Calculated band gaps for crystals that contain germanium

The values in the table are computed ones: the band gaps of 8 crystals that contain germanium, from PBE0 runs in the unnamed plane-wave code. We list the mean atomic mass as well, but it is fixed by the formula and not computed in these runs.

```
crystal          mean atomic mass (u)  band gap (eV)
SiGe (wurtzite)                    50           1.62
GeSe2 (I-42d)                      77           3.23
Si5Ge (P3m1)                       36           1.85
GeTe (R3m)                        100           1.25
CdGeAs2 (I-42d)                    84           0.99
GeS2 (I-42d)                       46           4.49
GeS2 (P4_2/nmc)                    46           2.98
GaGeTe (R-3m)                      90           1.52
```

There is a tendency in the table: a larger band gap mostly comes with a lower mean atomic mass. Compare GeSe2 with Si5Ge. Although GeSe2 has a larger band gap (3.23 eV versus 1.85 eV), its mean atomic mass is higher (77 u versus 36 u). The largest band gap belongs to GeS2 (I-42d) (4.49 eV), the smallest band gap to CdGeAs2 (0.99 eV).